Calculated work function, net spin moment per atom and mean nearest-neighbour distance of films with (001) faces

We report the work function, net spin moment per atom and mean nearest-neighbour distance of 13 films with (001) faces, calculated at the PBEsol level with the unnamed plane-wave code.

```
crystal         crystal structure                     film  work function (eV)  net moment per atom (μB)  mean nearest-neighbour distance (Å)
EuO(001)                rock salt                    9.9 Å                2.20                       3.5                               2.3956
FeMoSi2(001)                    –   9 Å, Mo at the surface                3.92                       0.3                               2.3511
CrCoSi2(001)                 P2_1                    4.5 Å                4.14                       0.7                               2.3105
Ti2Co(001)                      –  10 Å, Ti at the surface                4.24                       0.0                               2.5013
Mn2ZnS3(001)                 Immm                   21.4 Å                4.26                       1.4                               2.4355
Ni2Pt(001)                   Immm                    3.9 Å                4.50                       0.7                               2.4149
CoRuSi2(001)                 P2_1                   13.7 Å                4.60                       0.1                               2.3231
Mn4Fe9Pd2(001)                  –  13 Å, Pd at the surface                4.66                       1.7                               2.4141
MnSe2(001)                   Pa-3                    8.7 Å                4.76                       0.7                               2.3632
Co(001)                         –  14 Å, Co at the surface                4.78                       1.6                               2.4214
CrB(001)                     Cmcm                   21.7 Å                4.82                       0.1                               1.9446
CoCu3(001)                      –  14 Å, Co at the surface                4.98                       0.5                               2.5017
CoRh2Ru(001)                    –   8 Å, Ru at the surface                5.21                       0.4                               2.5223
```

With 3.5 μB, the net spin moment per atom of EuO(001) is the largest in the set. At the other end, Ti2Co(001) has 0.0 μB. Within this table, work function gives little indication of net spin moment per atom. Co(001) and CrB(001) have nearly equal work functions (4.78 eV and 4.82 eV) but clearly different net spin moments per atom (1.6 μB and 0.1 μB).